# Films that contain zinc compared by mean nearest-neighbour distance and minimum direct gap

Listed below are mean nearest-neighbour distance and minimum direct gap of 12 films that contain zinc. Every value was calculated with PBEsol using VASP 6.6.1.

| crystal | crystal structure | film | mean nearest-neighbour distance (Å) | minimum direct gap (eV) |
|---|---|---|---|---|
| Mg2ZnO3(001) | C2/m | 17.0 Å | 2.060 | 2.42 |
| MgZn2CdTe4(010) | Cm | 4.4 Å | 2.609 | 2.36 |
| MgZn3Se2S2(11-20) | P3m1 | 3.9 Å | 2.310 | 3.01 |
| ZnP2(001) | P4_12_12 | 4.6 Å | 2.215 | 1.85 |
| ZnCdO2(11-20) | R3m | 5.0 Å | 1.947 | 1.07 |
| ZnNiAs2Te2(100) | Pmn2_1 | 4.3 Å | 2.384 | 0.65 |
| Mg4ZnO5(010) | Immm | 6.3 Å | 2.096 | 2.68 |
| Mg2ZnBeO4(110) | – | 8 Å, Be at the surface | 1.938 | 2.99 |
| MgZnO2(010) | Cm | 4.9 Å | 1.902 | 2.14 |
| MgZnSeS(11-20) | P3m1 | 6.0 Å | 2.353 | 2.71 |
| MgZn2O3(010) | Imm2 | 9.7 Å | 1.923 | 1.78 |
| Zn5TeS4(100) | I-4m2 | 7.8 Å | 2.308 | 1.42 |

The minimum direct gap does not follow the mean nearest-neighbour distance in any clear way across these crystals. A mean minimum direct gap of 2.51 eV belongs to the 8 crystals that contain magnesium. For the remaining crystals it is 1.25 eV.